Computed density, elastic constant C33 and bulk modulus for crystals of three elements

Below are 21 crystals of three elements with their density, elastic constant C33 and bulk modulus, each calculated with SevenNet-l3i5 using SevenNet.

| crystal | structure | density (g/cm³) | C33 (GPa) | bulk modulus (GPa) |
|---|---|---|---|---|
| CuBiO2 | P4mm | 8.6 | 30 | 48.92 |
| Hg6Sb3As | R-3m | 8.5 | 51 | 35.23 |
| Y6SnPb | P4/mmm | 6.2 | 60 | 46.19 |
| Si3Ge5Sn2 | I-4m2 | 4.6 | 91 | 66.42 |
| SrHfP2 | R-3m | 5.9 | 125 | 82.24 |
| Ti4PC | I-4m2 | 4.3 | 129 | 94.44 |
| Pd3Bi2Se2 | R-3m | 9.8 | 147 | 68.80 |
| Zr6BiSb | P-6m2 | 8.0 | 161 | 104.44 |
| MnSbO3 | P6_3/mmc | 5.5 | 189 | 135.82 |
| AlAgAu | R3m | 10.6 | 199 | 102.77 |
| Sc2Zn3O6 | R3m | 4.6 | 234 | 141.36 |
| NbAlO4 | I4_1/a | 5.1 | 243 | 209.59 |
| NbNi2Rh | P4/mmm | 9.7 | 271 | 229.04 |
| AlIn4N5 | R-3m | 7.6 | 336 | 181.36 |
| Hf5CN4 | R-3m | 13.4 | 395 | 256.18 |
| HfCrN2 | P-6 | 9.7 | 424 | 207.37 |
| Si7GeC8 | R3m | 3.5 | 442 | 205.25 |
| TaCo6W | P-6m2 | 12.6 | 453 | 289.70 |
| Zr4HfO10 | I4/m | 6.9 | 473 | 235.13 |
| Ti2CN | P4/mmm | 5.1 | 511 | 260.32 |
| WMoO6 | P4/mmm | 5.4 | 542 | 205.48 |

TaCo6W shows the highest bulk modulus in the table, at 289.70 GPa, while Hg6Sb3As shows the lowest bulk modulus, at 35.23 GPa. The bulk modulus and the elastic constant C33 mostly rise together: a higher bulk modulus usually comes with a higher elastic constant C33.

Hf5CN4 runs against this trend. Its bulk modulus is higher than that of WMoO6 (256.18 GPa against 205.48 GPa), yet its elastic constant C33 is lower (395 GPa against 542 GPa). A further exception involves NbNi2Rh and Si7GeC8: NbNi2Rh has the higher bulk modulus (229.04 GPa against 205.25 GPa), yet its elastic constant C33 of 271 GPa is lower than the 442 GPa of Si7GeC8. The mean bulk modulus is 74.05 GPa for the 3 crystals that contain bismuth and 165.77 GPa for all other entries.